Listed below are the calculated maximum gap near the Fermi level, substitution energy and distance to the site's neighbours of 7 point defects in crystals that contain copper. The calculations were done with PBEsol in the unnamed code.

\begin{tabular}{lrrrrr}
\hline
crystal & crystal structure & defect & max. gap near the Fermi level (eV) & substitution energy (eV) & mean distance to neighbours (Å) \\
\hline
ZnCu2SiS4 & Pmn2\_1 & Sb-doped, cell of 32 atoms & 1.0 & 2.506 & 2.51 \\
InCuO2 & C2/m & Cd-doped, +0.75\% biaxial strain in the (11-20) plane, cell of 36 atoms & 0.2 & -0.061 & 2.11 \\
HfCu2Se3 & C2/m & I-doped, cell of 24 atoms & 0.6 & 1.402 & 2.88 \\
InCu7O4 & C2/m & F-doped, cell of 36 atoms & 0.3 & -0.407 & 2.24 \\
CuPN2 & I-42d & Pt-doped, cell of 32 atoms & 1.0 & 2.721 & 2.16 \\
Al2CuAgTe4 & I-4 & P-doped, cell of 32 atoms & 1.1 & 0.629 & 2.33 \\
CdCu2GeSe4 & I-42m & Al-doped, cell of 32 atoms & 0.3 & -1.255 & 2.40 \\
\hline
\end{tabular}

In most cases, a larger maximum gap near the Fermi level goes together with a higher substitution energy. A comparison of P-doped Al2CuAgTe4 with Sb-doped ZnCu2SiS4 runs against this tendency: P-doped Al2CuAgTe4 has a larger maximum gap near the Fermi level (1.1 eV against 1.0 eV), and yet its substitution energy, 0.629 eV, is lower than the 2.506 eV of Sb-doped ZnCu2SiS4. The substitution energy ranges from -1.255 eV for Al-doped CdCu2GeSe4 to 2.721 eV for Pt-doped CuPN2.